# The densities of states near the Fermi level of crystals that contain niobium from calculation

We calculated the densities of states near the Fermi level of 15 crystals that contain niobium with LDA, using SIESTA, and collected the results in the table below. Prior to these calculations, the structures were relaxed with PBE+D3(BJ). Values of the mean atomic mass were taken from the formula of each crystal rather than from the calculations.

```
crystal    structure  DOS within 0.2 eV of the Fermi level (states/eV per atom)  mean atomic mass (u)
NbVTe4         P-6m2                                                      0.750                 109.0
NbReSe3S        P3m1                                                      0.742                  91.3
NbTeS          P-6m2                                                      1.162                  84.2
NbWSe2S2        P3m1                                                      0.469                  83.1
TiNbSnSe6         Cm                                                      0.348                  81.5
NbMoSe3S        P3m1                                                      0.474                  76.3
NbReSeS3        P3m1                                                      0.782                  75.7
NbAlP2I2        P2/m                                                      0.485                  72.6
NbSeS          P-6m2                                                      0.907                  68.0
NbSbAs2F2      P-6m2                                                      0.310                  67.1
NbMoSeS3          Cm                                                      0.479                  60.7
NbMo2S6           Cm                                                      0.362                  53.0
TiNbSeS3        P3m1                                                      0.456                  52.7
Nb2SeO3         P3m1                                                      1.002                  52.1
NbNiS4         P-6m2                                                      0.543                  46.6
```

The density of states near the Fermi level ranged from 0.310 states/eV per atom for NbSbAs2F2 to 1.162 states/eV per atom for NbTeS. The values gave no indication of a clear link between the density of states near the Fermi level and the mean atomic mass. The 3 crystals that contain molybdenum had a mean density of states near the Fermi level of 0.438 states/eV per atom, compared with 0.663 states/eV per atom for the others.